### Band gap and effective hole mass of crystals of space group P3m1 that contain arsenic

We calculated the band gap and effective hole mass of 10 crystals of space group P3m1 that contain arsenic with PBE. The runs were done in GPAW. The table shows the results. The column for mean atomic mass follows directly from each formula.

| crystal | mean atomic mass (u) | band gap (eV) | hole mass (mₑ) |
|---|---|---|---|
| Li3LaAsP | 44 | 0.564 | 0.464 |
| Al4As3P | 45 | 1.661 | 0.300 |
| Al4SbAs2P | 51 | 0.489 | 0.271 |
| LiCrAsBr | 53 | 0.491 | 1.034 |
| Al6SbAs5 | 55 | 0.662 | 0.275 |
| Al4Sb2AsP | 57 | 0.345 | 0.253 |
| Al5Ga3As8 | 59 | 0.799 | 0.179 |
| Ga3As2P | 65 | 0.484 | 0.083 |
| AlIn2As2P | 73 | 0.348 | 0.085 |
| CaMg2BiAs | 75 | 0.497 | 0.170 |

Crystals with a larger effective hole mass mostly have a lower mean atomic mass. One exception is LiCrAsBr. It has a larger effective hole mass than Al4As3P (1.034 mₑ against 0.300 mₑ), but a higher mean atomic mass (53 u against 45 u).

The trend likewise fails for CaMg2BiAs and Ga3As2P. With 0.170 mₑ, CaMg2BiAs has a larger effective hole mass than Ga3As2P at 0.083 mₑ. But CaMg2BiAs has a higher mean atomic mass: 75 u against 65 u. The largest value of the effective hole mass is 1.034 mₑ, for LiCrAsBr. The smallest is 0.083 mₑ, for Ga3As2P.